## Table of density of states near the Fermi level, outward shift of the neighbours and maximum shift of a host atom for selenium vacancies

Calculations with rev-vdW-DF2 in Quantum ESPRESSO were carried out for 7 selenium vacancies, and the resulting density of states near the Fermi level, outward shift of the neighbours and maximum shift of a host atom are tabulated below.

| crystal | crystal structure | defect | DOS within 0.4 eV of the Fermi level (states/eV per atom) | mean outward shift of neighbours (Å) | max. shift of a host atom (Å) |
|---|---|---|---|---|---|
| NbW3Se7S | P3m1 | Se vacancy (site 6 of 7), cell of 35 atoms | 0.24 | -0.07 | 0.08 |
| NbWTe2Se2 | P3m1 | Se vacancy (next to 3 Nb), cell of 23 atoms | 0.30 | 0.23 | 0.36 |
| TiWSe4 | P-6m2 | Se vacancy (next to 3 W), cell of 23 atoms | 0.39 | -0.06 | 0.08 |
| TiMo3Te6Se2 | P3m1 | Se vacancy (next to 3 Mo), cell of 35 atoms | 0.45 | 0.37 | 0.57 |
| NbMoSe2S2 | P3m1 | Se vacancy (site 2 of 4), cell of 35 atoms | 0.47 | 0.04 | 0.06 |
| TaMoSe4 | P-6m2 | Se vacancy (next to 3 Mo), cell of 23 atoms | 0.49 | -0.03 | 0.04 |
| TaMoTe2Se2 | P3m1 | Se vacancy (next to 3 Mo), cell of 23 atoms | 0.57 | -0.01 | 0.05 |

Crystals with a larger maximum shift of a host atom tend to have a lower density of states near the Fermi level. This does not hold for the Se vacancy in TiMo3Te6Se2 and the Se vacancy in NbW3Se7S. The maximum shift of a host atom of the Se vacancy in TiMo3Te6Se2 is larger, 0.57 Å against 0.08 Å, while its density of states near the Fermi level is higher, 0.45 states/eV per atom against 0.24 states/eV per atom.